# Comparing crystals that contain aluminium by maximum zone-centre phonon frequency without LO shift, mean nearest-neighbour distance and Fermi velocity

Using WC in SIESTA, we calculated the maximum zone-centre phonon frequency without LO shift, mean nearest-neighbour distance and Fermi velocity of 6 crystals that contain aluminium, and the results are collected in the table below. Mean atomic masses come straight from the formulae rather than from the calculations.

```
crystal            max. phonon at Γ, no LO shift (cm⁻¹)  mean nearest-neighbour distance (Å)  mean Fermi velocity (×10⁵ m/s)  mean atomic mass (u)
Al3Sn (C2/m)                                        309                                 2.87                          11.193                  49.9
Al2NiRu (P4/mmm)                                    391                                 2.54                           5.240                  53.4
Al2In (CdI2 type)                                   255                                 2.91                          13.179                  56.3
AlSn (NiAs type)                                    333                                 2.84                          10.701                  72.8
AlIn3 (P4/mmm)                                      185                                 3.13                          10.336                  92.9
AlAuSn2 (P-3m1)                                     310                                 2.75                           7.327                 115.3
```

A larger mean nearest-neighbour distance tends to go with a lower maximum zone-centre phonon frequency without LO shift in this table. One pair that breaks the pattern is AlSn and AlAuSn2. Although AlSn has a larger mean nearest-neighbour distance (2.84 Å, compared with 2.75 Å for AlAuSn2), its maximum zone-centre phonon frequency without LO shift is higher (333 cm⁻¹, compared with 310 cm⁻¹). Of all the crystals here, AlIn3 has the largest mean nearest-neighbour distance, at 3.13 Å, and Al2NiRu the smallest mean nearest-neighbour distance, at 2.54 Å.